We calculated band gaps for 12 crystals that contain aluminium with r2SCAN, using VASP, and put the results in the table below. For the structures, we started from ones relaxed with PBEsol. The mean atomic mass follows directly from the chemical formula, so no calculation was needed for it.

| crystal | structure | mean atomic mass (u) | band gap (eV) |
|---|---|---|---|
| AlCo | P-3m1 | 43 | 0.0 |
| Sc2AlInN4 | Imma | 36 | 1.1 |
| Al2Cu | P-3m1 | 39 | 0.0 |
| Y3AlO6 | R3 | 39 | 5.3 |
| Al2Ga2PN3 | Pm | 33 | 0.4 |
| Al2InN3 | I4/mmm | 35 | 2.8 |
| Al2CoIr | Pmma | 76 | 0.0 |
| MgZnAl4Se8 | F-43m | 59 | 2.2 |
| BaLaAl4 | P6/mmm | 64 | 0.0 |
| AlIn2PN2 | Pm | 53 | 0.0 |
| NaAlSi2O6 | C2/c | 20 | 6.2 |
| Al3InN4 | P6_3mc | 31 | 3.2 |

Crystals with a larger band gap mostly have a lower mean atomic mass. Y3AlO6 and Al2Ga2PN3 don't follow the trend. The band gap of Y3AlO6 is 5.3 eV, that of Al2Ga2PN3 0.4 eV, yet Y3AlO6 has the higher mean atomic mass: 39 u against 33 u.

Calculations like these don't tell us whether all of these crystals can actually be made. Some of them exist only on paper.